The table reports volume per atom and lattice parameter c for 14 crystals of space group P4mm that contain oxygen. These values were not measured but calculated, with HSE06 in VASP.

```
crystal,volume per atom (Å³),c (Å)
CsNbO3,18.07,6.220
CaNbNO2,13.65,4.696
PbTiO3,13.50,4.647
SrNbNO2,14.00,4.571
BaNbNO2,14.57,4.500
CaTaNO2,13.35,4.497
BaTaNO2,14.18,4.332
SrTaNO2,13.47,4.276
Ba2ZrTiO6,13.84,4.192
Ba2TiSnO6,13.46,4.137
KNbO3,12.92,4.127
LiNbO3,12.45,4.123
AgNbO3,12.48,4.056
NaNbO3,12.34,4.055
```

The volume per atom is largest for CsNbO3 (18.07 Å³) and smallest for NaNbO3 (12.34 Å³). A broad positive relation between lattice parameter c and volume per atom is seen: the crystals with a larger lattice parameter c mostly show a larger volume per atom. One deviation is seen for PbTiO3 compared with BaTaNO2: the lattice parameter c is larger for PbTiO3 (4.647 Å) than for BaTaNO2 (4.332 Å), whereas the volume per atom of PbTiO3 (13.50 Å³) is smaller than that of BaTaNO2 (14.18 Å³).